The values of bulk modulus, density and elastic constant C33 shown here for 11 crystals of space group P4/mmm that contain oxygen were obtained from calculations with MACE-MPA-0, run in MACE. The mean atomic mass is not a result of the calculations, but follows directly from the chemical formula. The calculations describe the crystals as given, but they cannot show whether each one can be made, and some have so far existed only on paper.

<table>
<tr><th>crystal</th><th>bulk modulus (GPa)</th><th>mean atomic mass (u)</th><th>density (g/cm³)</th><th>C33 (GPa)</th></tr>
<tr><td>Ba3ZnP2O</td><td>33.0</td><td>79</td><td>4.232</td><td>123.5</td></tr>
<tr><td>Ba2ZnHgO4</td><td>54.8</td><td>76</td><td>6.469</td><td>87.6</td></tr>
<tr><td>Ba3HfSn2O9</td><td>141.1</td><td>65</td><td>7.311</td><td>264.4</td></tr>
<tr><td>KLaHf2O6</td><td>172.4</td><td>63</td><td>7.474</td><td>342.9</td></tr>
<tr><td>KYHf2O6</td><td>166.8</td><td>58</td><td>7.039</td><td>356.4</td></tr>
<tr><td>Ba3ZrNb2O9</td><td>154.1</td><td>56</td><td>6.280</td><td>282.4</td></tr>
<tr><td>Ba2YNbO6</td><td>122.0</td><td>55</td><td>5.778</td><td>221.4</td></tr>
<tr><td>Ba2CaSn3O9</td><td>139.1</td><td>54</td><td>6.335</td><td>260.2</td></tr>
<tr><td>La2ScAlO6</td><td>176.5</td><td>45</td><td>6.022</td><td>316.6</td></tr>
<tr><td>KVO2</td><td>112.5</td><td>31</td><td>3.872</td><td>352.0</td></tr>
<tr><td>CaTiSO2</td><td>124.8</td><td>30</td><td>3.404</td><td>179.4</td></tr>
</table>

In most pairs of crystals, the one with the higher elastic constant C33 also has the higher bulk modulus. The comparison of KVO2 with Ba3HfSn2O9 runs against the tendency: the elastic constant C33 of KVO2 is higher (352.0 GPa against 264.4 GPa), whereas its bulk modulus is lower (112.5 GPa against 141.1 GPa). Averaged over the 3 crystals that contain hafnium, the bulk modulus is 160.1 GPa, while the remaining crystals average 114.6 GPa.